**Calculated maximum atomic spin moment and degree of spin polarisation near the Fermi level of crystals of four elements**

Calculations with RPBE, carried out in VASP, gave the maximum atomic spin moment and degree of spin polarisation near the Fermi level of 11 crystals of four elements shown in the table. Structural relaxation had been carried out beforehand with PBEsol, and those structures were used without change. The mean atomic mass in the table was obtained from the chemical formula and was not a result of the calculations.

| crystal | structure | max. spin moment of an atom (μB) | degree of spin polarisation (%) | mean atomic mass (u) |
|---|---|---|---|---|
| Mn2NiAgSb2 | R3m | 4.031 | 20.73 | 86.66 |
| Mn2NiCuSb2 | R3m | 3.903 | 0.25 | 79.27 |
| Nb3Co3SiGe2 | P-6 | 0.232 | 20.94 | 69.87 |
| FeRuBi2O6 | R3 | 3.669 | 29.73 | 67.09 |
| Sr2IrS2O2 | I4/mmm | 0.548 | 36.71 | 66.23 |
| BaRu2PbO6 | I-42m | 1.193 | 15.15 | 64.27 |
| ZnCo3NiCu3 | P-6m2 | 1.536 | 54.26 | 61.44 |
| La2AlRuO6 | P4/mmm | 0.550 | 28.92 | 50.19 |
| Li4In2CoCu | R3m | 0.424 | 22.38 | 47.48 |
| Rb2KVF6 | Fm-3m | 1.862 | 100.00 | 37.50 |
| KNa2VF6 | Fm-3m | 1.861 | 100.00 | 25.00 |

On the whole, the degree of spin polarisation near the Fermi level and the mean atomic mass moved in opposite directions: crystals whose degree of spin polarisation near the Fermi level was higher mostly had a lower mean atomic mass. For Sr2IrS2O2 and Li4In2CoCu, the relation was reversed: Sr2IrS2O2 had the higher degree of spin polarisation near the Fermi level (36.71 %, compared with 22.38 %), yet its mean atomic mass (66.23 u) was higher than that of Li4In2CoCu (47.48 u).